The table below lists the volume per atom and density of 8 crystals that contain arsenic, as calculated with PBEsol in Quantum ESPRESSO 7.5. Unlike the other columns, the mean atomic mass is obtained directly from the composition.

| crystal | structure | volume per atom (Å³) | mean atomic mass (u) | density (g/cm³) |
|---|---|---|---|---|
| TaNb3As2N2 | Cm | 13.77 | 79.7 | 9.61 |
| AuAsO2 | R-3m | 14.23 | 76.0 | 8.87 |
| Cs2AuAsI6 | P4/mmm | 37.78 | 129.9 | 5.71 |
| Ga4In2Sb4AsP | P3m1 | 27.91 | 91.8 | 5.46 |
| In3SbAsP | P3m1 | 29.23 | 95.4 | 5.42 |
| B3AsN2 | I-4m2 | 8.09 | 22.6 | 4.63 |
| Ga6AsP5 | Cm | 20.48 | 54.0 | 4.38 |
| AlB3AsN3 | Cm | 10.42 | 22.0 | 3.51 |

The smallest volume per atom was calculated for B3AsN2, 8.09 Å³, whereas Cs2AuAsI6 reaches the largest volume per atom in the set, 37.78 Å³. In general, the mean atomic mass is higher where the volume per atom is larger. This does not hold for Ga6AsP5 compared with TaNb3As2N2. With a larger volume per atom, 20.48 Å³ versus 13.77 Å³, Ga6AsP5 nonetheless has a lower mean atomic mass, 54.0 u versus 79.7 u.